## Calculated distance to the site's neighbours and change in volume per atom: phosphorus-doped crystals

The table below lists the distance to the site's neighbours and change in volume per atom of 11 phosphorus-doped crystals, calculated with SevenNet-l3i5 in SevenNet.

```
crystal,crystal structure,defect,mean distance to neighbours (Å),change in volume (%)
Si5Ge3,R3m,"P-doped, cell of 32 atoms",2.4323,0.115
ZnTe,zinc blende,"P-doped, cell of 32 atoms",2.7224,0.211
Mg6Se5S,C2/m,"P-doped, cell of 48 atoms",2.6356,0.277
Cd3Se2S,P-3m1,"P-doped, cell of 24 atoms",2.7591,0.381
Ti2N2O,Cmc2_1,"P-doped, cell of 30 atoms",2.3531,0.719
Sr2MgB2S6,C2/m,"P-doped, cell of 33 atoms",1.8493,1.988
TiSiC2,P3m1,"P-doped, cell of 48 atoms",2.3287,2.418
Mg2V2O7,C2/m,"P-doped, cell of 33 atoms",2.1847,3.704
AlGaIn2O6,P-6m2,"P-doped, cell of 30 atoms",2.2842,3.804
AlInO3,P6_3/mmc,"P-doped, cell of 30 atoms",2.2724,4.373
InHO2,Pmn2_1,"P-doped, cell of 32 atoms",1.8776,5.998
```

Crystals with a larger change in volume per atom tend to have a smaller distance to the site's neighbours. One exception is P-doped Cd3Se2S, whose change in volume per atom of 0.381 % is larger than the 0.115 % of P-doped Si5Ge3, whilst its distance to the site's neighbours, 2.7591 Å, is larger than 2.4323 Å. Likewise, P-doped AlGaIn2O6 has a larger change in volume per atom than P-doped Sr2MgB2S6 (3.804 % and 1.988 %), although the distance to the site's neighbours of P-doped AlGaIn2O6, 2.2842 Å, is larger than the 1.8493 Å found for P-doped Sr2MgB2S6. The largest distance to the site's neighbours in the table belongs to P-doped Cd3Se2S and the smallest distance to the site's neighbours to P-doped Sr2MgB2S6.